The table lists the energy above the bulk and density of states near the Fermi level of 18 sheets that contain tellurium, calculated with rev-vdW-DF2 in Quantum ESPRESSO.

```
crystal,form,energy above the bulk (J/m²),DOS within 0.2 eV of the Fermi level (states/eV per atom)
Ti2Te2C,single layer,0.35,0.85
TiTe2,5 layers,0.45,0.49
TiPbTe3,single layer,0.36,0.55
TiMoTe4,single layer,0.41,0.66
HfTaTe4,single layer,0.39,0.55
NbWTe4,single layer,0.40,0.71
GaGeSbTe4,single layer,0.40,0.44
CaSiTe3,2 layers,0.37,0.68
GaGeBiTe4,2 layers,0.40,0.26
Ni2SbTe2,single layer,0.52,0.49
HfNbTe2Se2,2 layers,0.37,0.56
NiSb2Te4,2 layers,0.44,0.68
Ni2P2Te3S3,2 layers,0.35,0.40
ZnSiTe3,2 layers,0.44,0.43
Ti2PTe2,3 layers,0.39,0.47
PtTe,2 layers,0.64,0.47
HfTeSe,3 layers,0.34,0.22
HfTe2,3 layers,0.37,0.27
```

Across the table, the density of states near the Fermi level and the energy above the bulk vary without a recognizable connection. Ti2Te2C shows the highest density of states near the Fermi level in the table (0.85 states/eV per atom), while HfTeSe shows the lowest density of states near the Fermi level (0.22 states/eV per atom).